Listed here are 16 crystals of four elements together with their minimum direct gaps, which were obtained from HSE06+D3(BJ)-ATM calculations in the unnamed plane-wave code. Before these calculations, the structures had been relaxed with PBEsol. The mean atomic mass is not a calculated result but follows directly from the chemical formula.

```
crystal     structure  mean atomic mass (u)  minimum direct gap (eV)
In6SbAs2P3       P31m                  87.8                     0.62
Ba2TaBiO6        C2/m                  76.1                     3.55
Ba2TaBiO6         R-3                  76.1                     3.61
Ba2TaBiO6       Fm-3m                  76.1                     3.67
RbKBi2F8         P2/m                  57.9                     6.14
Ba2TiSnO6        Amm2                  53.7                     4.31
Ba2ZrTiO6        Amm2                  51.0                     4.71
HfSiN2O            Cc                  50.1                     5.01
Sr2TiSnO6      P4/mmm                  43.8                     3.88
Sr2TiSnO6        Pmm2                  43.8                     4.43
ZrHfTi2O8        Pmm2                  41.1                     3.74
ScGaCu2O4       P-3m1                  38.2                     3.63
SiSnN2O            Cc                  38.2                     3.90
Mg2ZnCdO4        C2/m                  36.3                     3.04
AlGaCu2O4       P-3m1                  36.0                     3.90
SrZrAl2O6      P4/mmm                  32.9                     3.77
```

With 6.14 eV, RbKBi2F8 shows the largest minimum direct gap in the table, while the smallest minimum direct gap, 0.62 eV, belongs to In6SbAs2P3. Here the minimum direct gap and the mean atomic mass appear to be largely unrelated.